**On the minimum direct gaps of crystals that contain aluminium**

Calculations with G0W0@PBEsol in VASP provide the minimum direct gaps of 10 crystals that contain aluminium, which are set out in the table below. Structural relaxation had been performed earlier with PBEsol, and the resulting crystal structures were used as they were. Whereas the other quantities were calculated, the mean atomic mass is obtained directly from the formula of each crystal.

| crystal | minimum direct gap (eV) | mean atomic mass (u) |
|---|---|---|
| Al2Os (I4/mmm) | 1.89 | 81.4 |
| AlInAs2 (R3m) | 1.28 | 72.9 |
| AlGaAg2O4 (P-3m1) | 3.66 | 47.1 |
| AlGa3P4 (P3m1) | 2.30 | 45.0 |
| Al3BAs2P2 (P3m1) | 1.32 | 37.9 |
| Al4AsP3 (Amm2) | 2.10 | 34.5 |
| YScAlN3 (I4mm) | 1.33 | 33.8 |
| YAl2GaN4 (P-42m) | 3.72 | 33.6 |
| AlGaO3 (R3) | 6.36 | 28.9 |
| NaLiAl2O4 (C2/m) | 8.42 | 18.5 |

As a rough tendency, rather than a strict rule, the mean atomic mass is lower for those crystals whose minimum direct gap is larger. An exception can be seen in AlGaAg2O4 compared with YScAlN3, since AlGaAg2O4 has a larger minimum direct gap (3.66 eV as opposed to 1.33 eV) but a higher mean atomic mass (47.1 u as opposed to 33.8 u).

Within this set, NaLiAl2O4 has the largest minimum direct gap, at 8.42 eV, whereas AlInAs2 has the smallest minimum direct gap, at 1.28 eV. For the 3 crystals that contain oxygen, the minimum direct gap averages 6.15 eV, whereas for the remaining crystals it averages 1.99 eV.